**Table of density of states near the Fermi level, degree of spin polarisation near the Fermi level and maximum atomic spin moment: crystals that contain carbon**

Listed below are 8 crystals that contain carbon with their density of states near the Fermi level, degree of spin polarisation near the Fermi level and maximum atomic spin moment. All values were calculated with LDA, using SIESTA 5.4.2. The structures used here were relaxed in advance at the PBEsol level.

```
crystal,DOS within 0.2 eV of the Fermi level (states/eV per atom),degree of spin polarisation (%),max. spin moment of an atom (μB)
Co4BC (I422),1.19,47.68,0.8
VGeSnC (P3m1),0.73,24.66,1.0
Mg2Fe3Co3C2 (P4mm),0.81,60.27,1.4
FeCO3 (R-3c),1.02,100.00,3.6
VGaGeC (P3m1),0.63,18.78,1.7
VSnPbC (P3m1),0.79,53.37,1.5
Ga2Fe6C (P4/mmm),0.80,62.06,2.2
SrCoCO2 (P4/mmm),0.70,42.30,0.6
```

FeCO3 has the highest degree of spin polarisation near the Fermi level in the table, at 100.00 %, and VGaGeC the lowest, at 18.78 %. The tendency is for the degree of spin polarisation near the Fermi level to be higher in crystals whose density of states near the Fermi level is higher. Co4BC goes against this. Its density of states near the Fermi level is higher than that of Ga2Fe6C (1.19 states/eV per atom against 0.80 states/eV per atom), yet its degree of spin polarisation near the Fermi level is lower (47.68 % against 62.06 %). Among the crystals, the 3 that contain iron average 74.11 % in degree of spin polarisation near the Fermi level. The others average 37.36 %.